**Density, mean nearest-neighbour distance and band gap in crystals of space group Cmcm that contain indium**

This table reports calculated density, mean nearest-neighbour distance and band gap for 10 crystals of space group Cmcm that contain indium. The calculations used PBEsol in the unnamed plane-wave code.

| crystal | density (g/cm³) | mean nearest-neighbour distance (Å) | band gap (eV) |
|---|---|---|---|
| InBr | 5.34 | 2.985 | 0.645 |
| InPbI3 | 5.96 | 3.226 | 1.642 |
| Th3In5 | 9.85 | 3.073 | 0.000 |
| InI | 5.80 | 3.203 | 0.879 |
| In | 7.40 | 3.252 | 0.000 |
| InCl | 4.52 | 2.826 | 0.737 |
| Cs2InAgBr3Cl3 | 4.54 | 2.818 | 0.000 |
| InAg2 | 10.00 | 2.902 | 0.000 |
| Ca2InN | 4.07 | 2.494 | 0.000 |
| BaInIO2 | 5.42 | 2.428 | 2.462 |

Sorting the crystals by band gap does not produce any clear ordering in density. Separating the 3 crystals that contain iodine from the others gives mean band gap values of 1.661 eV and 0.197 eV, respectively. The band gap does not change monotonically along InCl 0.737 eV, InBr 0.645 eV, InI 0.879 eV, although only one element is replaced by the next one down its group.